Using PBE as implemented in GPAW, the density of states near the Fermi level and net spin moment per atom were computed for 7 films that contain cobalt. The table summarizes these values.

```
crystal       crystal structure                    film  DOS within 0.2 eV of the Fermi level (states/eV per atom)  net moment per atom (μB)
Co3Ir(110)               Cmc2_1                  13.1 Å                                                       1.17                     1.473
CoPd(111)                     –  8 Å, Pd at the surface                                                       0.92                     0.964
BeCo(110)             CsCl type                   5.5 Å                                                       1.10                     0.368
CoGe(110)             CsCl type                   4.1 Å                                                       0.90                     0.327
CoNi3B2(110)               Fmm2                   7.3 Å                                                       0.91                     0.172
TiCo(110)             CsCl type                  10.5 Å                                                       0.82                     0.165
CaCo2P2(100)             I4/mmm                   5.8 Å                                                       0.50                     0.000
```

The net spin moment per atom ranges from 0.000 μB for CaCo2P2(100) to 1.473 μB for Co3Ir(110). In general, the density of states near the Fermi level is higher where the net spin moment per atom is larger, with some exceptions. The comparison of CoPd(111) with BeCo(110) runs against this pattern. Although CoPd(111) has a larger net spin moment per atom (0.964 μB versus 0.368 μB), its density of states near the Fermi level of 0.92 states/eV per atom is lower than that of BeCo(110) (1.10 states/eV per atom).